# Crystals of two elements: maximum atomic spin moments

The table lists the maximum atomic spin moments of 20 crystals of two elements, calculated with r2SCAN in VASP 6.6.1. Structures: relaxed with LDA before these calculations. Unlike the other columns, the mean atomic mass is not a result of the calculations but of the formula.

| crystal | structure | mean atomic mass (u) | max. spin moment of an atom (μB) |
|---|---|---|---|
| NiPt | WC type | 126.89 | 0.875 |
| CoAg | WC type | 83.40 | 1.922 |
| CoRh | Pmmn | 80.92 | 1.994 |
| CoPd | P-3m1 | 82.68 | 1.996 |
| Fe3C | Pnma | 44.89 | 2.199 |
| MnW3 | R-3m | 151.61 | 2.337 |
| Fe3Co | R-3m | 56.62 | 2.603 |
| FeW3 | R-3m | 151.84 | 2.632 |
| CoO | rock salt | 37.47 | 2.675 |
| Fe5Ni3 | Cmmm | 56.91 | 2.693 |
| Fe3Rh | R-3m | 67.61 | 2.848 |
| FeO | rock salt | 35.92 | 3.665 |
| MnHg | CsCl type | 127.76 | 3.965 |
| MnPd | CsCl type | 80.68 | 4.037 |
| MnO | I-4m2 | 35.47 | 4.173 |
| MnSe | Cmc2_1 | 66.95 | 4.174 |
| SmTe | rock salt | 138.98 | 5.458 |
| SmTe | NiAs type | 138.98 | 5.476 |
| EuGe2 | P6/mmm | 99.07 | 6.456 |
| BaGd | CsCl type | 147.29 | 7.035 |

The largest maximum atomic spin moment belongs to BaGd, at 7.035 μB. The smallest belongs to NiPt, at 0.875 μB. In this table, mean atomic mass and maximum atomic spin moment show no clear relation. Average maximum atomic spin moment of the 5 crystals that contain cobalt: 2.238 μB. Of the others: 3.868 μB.